The table below lists the transverse speed of sound, formation energy and longitudinal speed of sound of 8 crystals that contain sulfur, as calculated with PBE in VASP 6.6.1.

| crystal | structure | transverse speed of sound (km/s) | formation energy (eV/atom) | longitudinal speed of sound (km/s) |
|---|---|---|---|---|
| Ca2ZnCdS4 | P4/mmm | 3.080 | -1.248 | 5.4 |
| MgZn6CdS8 | P-42m | 2.711 | -0.848 | 5.2 |
| MgZnIn4S8 | F-43m | 2.465 | -0.708 | 4.9 |
| KBiS2 | R-3m | 2.217 | -0.799 | 3.8 |
| CsLiS | P6_3/mmc | 2.177 | -1.124 | 3.6 |
| KMnS2 | C2/c | 2.075 | -0.905 | 3.8 |
| Zn2Hg2SeS3 | P3m1 | 1.839 | -0.417 | 3.7 |
| Pb4Te3S | Pm-3m | 1.797 | -0.390 | 3.1 |

- A higher longitudinal speed of sound is generally accompanied by a higher transverse speed of sound in this table.
- The tendency does not hold in every case. Compare KMnS2 and CsLiS: the former has the higher longitudinal speed of sound (3.8 km/s against 3.6 km/s), but its transverse speed of sound is lower (2.075 km/s against 2.177 km/s).
- Grouping the table, we obtain a mean longitudinal speed of sound of 4.8 km/s for the 4 crystals that contain zinc and of 3.6 km/s for all others.
- Of the crystals in the table, Ca2ZnCdS4 has the highest longitudinal speed of sound, at 5.4 km/s, and Pb4Te3S the lowest, at 3.1 km/s.

Whether each of these crystals can be made is not settled by calculations of this kind. Some of them exist only on paper.